I ran PET-MAD-S 1.6 calculations in UPET for 9 crystals of space group Pm, and the table gives the resulting maximum zone-centre phonon frequency without LO shift and estimated Vickers hardness.

| crystal | max. phonon at Γ, no LO shift (cm⁻¹) | estimated Vickers hardness (GPa) |
|---|---|---|
| In8Sb3As5 | 213.7 | 3.36 |
| GaIn2Sb2As | 218.6 | 3.64 |
| Ga3InSb4 | 214.5 | 4.15 |
| AlIn5As4P2 | 359.9 | 4.33 |
| InBSbAs | 542.0 | 4.76 |
| Ga4In2As5P | 342.5 | 5.39 |
| Si5Ge7 | 484.6 | 6.92 |
| GaIn3N4 | 622.7 | 9.71 |
| Si5SnC6 | 890.7 | 23.72 |

Crystals with a higher maximum zone-centre phonon frequency without LO shift mostly had a higher estimated Vickers hardness as well. GaIn2Sb2As and Ga3InSb4 did not fit this. The maximum zone-centre phonon frequency without LO shift of GaIn2Sb2As was higher (218.6 cm⁻¹ against 214.5 cm⁻¹), but its estimated Vickers hardness was lower, 3.64 GPa against 4.15 GPa. The maximum zone-centre phonon frequency without LO shift ranged from 213.7 cm⁻¹ for In8Sb3As5 up to 890.7 cm⁻¹ for Si5SnC6. The 4 crystals that contain antimony had a mean maximum zone-centre phonon frequency without LO shift of 297.2 cm⁻¹, against 540.1 cm⁻¹ for the rest.